**Formation energy and band gap of crystals that contain sulfur**

The table lists the formation energy and band gap of 10 crystals that contain sulfur. All values were calculated with LDA in VASP 6.6.1.

| crystal | formation energy (eV/atom) | band gap (eV) |
|---|---|---|
| Ge2Se3S (P3m1) | -0.19 | 0.00 |
| Hg4Se3S (P-43m) | -0.20 | 0.00 |
| Si4Se7S (P3m1) | -0.40 | 0.28 |
| Zn6Te3SeS2 (Cm) | -0.56 | 0.95 |
| In4SeS3 (Pm) | -0.58 | 0.51 |
| Zn3TeSeS (Imm2) | -0.61 | 1.07 |
| Li2SnBiAsS6 (P3) | -0.65 | 0.36 |
| Al4Se3S (P3m1) | -0.74 | 1.08 |
| MgCd4SeS4 (I-4m2) | -0.81 | 1.08 |
| Hf2TeSO2 (P2_1) | -2.51 | 1.68 |

In the table, 3 crystals contain tellurium. Their mean band gap is 1.23 eV, compared with 0.47 eV for the rest. As a rule, a higher formation energy comes with a smaller band gap here, with some exceptions. Zn6Te3SeS2 and Li2SnBiAsS6 run the other way. The formation energy of Zn6Te3SeS2, at -0.56 eV/atom, is higher than the -0.65 eV/atom of Li2SnBiAsS6, yet the band gap of Zn6Te3SeS2 is larger, at 0.95 eV against 0.36 eV.